Here we collect calculated formation energy, elastic constant C11 and shear modulus for 12 crystals of space group P6_3/mmc. The calculations used r2SCAN and were run in the unnamed plane-wave code.

```
crystal    formation energy (eV/atom)  C11 (GPa)  shear modulus (GPa)
Hf3AlC2                       -0.9361     360.94                130.9
Rb3W2Cl9                      -1.5840      26.88                  8.7
TaPbS2                        -1.0270     168.58                 29.3
Zr2AlC                        -0.7790     274.01                 98.6
Rb3Mo2Cl9                     -1.7114      27.95                  7.6
MnNiSn                        -0.1771     184.68                 36.3
CdWN2                         -0.1814     482.13                 87.8
Rb3Cr2Cl9                     -1.9028      28.72                  7.5
Zr2RuC                        -0.5882     301.63                 80.7
Ti2InGe                       -0.2877     132.80                 48.4
V4SiC3                        -0.6097     445.36                158.6
Nb2SnC                        -0.5162     264.90                 86.3
```

Crystals with a higher shear modulus mostly have a higher elastic constant C11 as well, though this is a tendency and not a strict rule. Hf3AlC2 and CdWN2 go against this trend. Hf3AlC2 has the higher shear modulus of the two (130.9 GPa against 87.8 GPa), yet its elastic constant C11 (360.94 GPa) is lower than that of CdWN2 (482.13 GPa). CdWN2 has the highest elastic constant C11 in the table (482.13 GPa), and Rb3W2Cl9 the lowest (26.88 GPa). Down the group, the elastic constant C11 falls steadily: Rb3Cr2Cl9 28.72 GPa, Rb3Mo2Cl9 27.95 GPa, Rb3W2Cl9 26.88 GPa.